This screening covers 13 crystals of space group Amm2 that contain lead. For each crystal, the mean nearest-neighbour distance, formation energy and density were computed at the rev-vdW-DF2 level using VASP.

| crystal | mean nearest-neighbour distance (Å) | formation energy (eV/atom) | density (g/cm³) |
|---|---|---|---|
| Pb8Se7S | 3.026 | -0.58 | 8.0 |
| Pb2SeS | 2.779 | -0.57 | 8.0 |
| HgPbS2 | 2.705 | -0.28 | 7.9 |
| MgPbO2 | 2.157 | -1.74 | 7.6 |
| CdPb5Se2S4 | 2.745 | -0.52 | 7.6 |
| ZnPb5Se2S4 | 2.699 | -0.49 | 7.4 |
| CdPbSeS | 2.750 | -0.40 | 7.1 |
| SnPbTeS | 2.820 | -0.36 | 6.8 |
| SnPbPF | 2.636 | -0.67 | 6.7 |
| GePbSeS | 2.657 | -0.36 | 6.7 |
| Zr2Pb2Te3Se3 | 2.797 | -0.69 | 6.2 |
| MgPbSeS | 2.688 | -0.75 | 5.7 |
| Ge7Pb | 2.535 | 0.12 | 5.7 |

Within this set, the formation energy does not follow the mean nearest-neighbour distance in any evident way. The formation energy of Ge7Pb is the highest in this set, at 0.12 eV/atom. At the other end, MgPbO2 has a formation energy of -1.74 eV/atom.

Some of these crystals exist only on paper. Calculations of this kind do not show whether all of them can be made.